**Table of band gaps, crystals of space group C2/m**

The table gives band gaps of 19 crystals of space group C2/m. These are calculated values, obtained with MS2 in VASP. The input structures had already been relaxed using PBEsol. Mean atomic mass comes from the chemical formula, not from the calculations.

| crystal | band gap (eV) | mean atomic mass (u) |
|---|---|---|
| ZrW5N6 | 0.00 | 91.21 |
| Ta3Nb4N7 | 0.00 | 72.32 |
| Zr2Hf5C7 | 0.00 | 82.78 |
| Ta3Nb4C7 | 0.00 | 71.33 |
| Sn6C5 | 0.00 | 70.21 |
| Hf2Nb3C2N3 | 0.00 | 70.17 |
| ZrTi5N6 | 0.00 | 34.55 |
| CoPd5 | 0.00 | 98.51 |
| Al4RuOs | 0.20 | 66.54 |
| Si2Ge | 0.97 | 42.93 |
| Ba2LaAg5S6 | 1.44 | 81.81 |
| LiCrS2 | 1.64 | 30.76 |
| VPO5 | 2.01 | 23.13 |
| HfTi3O8 | 2.32 | 37.51 |
| Zr3GeO8 | 2.58 | 39.52 |
| In2Si2O7 | 3.28 | 36.16 |
| AlGaO3 | 3.51 | 28.94 |
| Lu2Si2O7 | 5.09 | 47.10 |
| Y2Si2O7 | 5.21 | 31.45 |

Sorting by band gap roughly reverses the order by mean atomic mass. A larger band gap mostly means a lower mean atomic mass. The trend fails for Ba2LaAg5S6 and ZrTi5N6. Of the two, Ba2LaAg5S6 has the larger band gap, at 1.44 eV against 0.00 eV. Yet its mean atomic mass of 81.81 u is higher than the 34.55 u of ZrTi5N6. Grouped by whether they contain oxygen: mean band gap is 3.43 eV for the 7 that do and 0.35 eV for those that do not.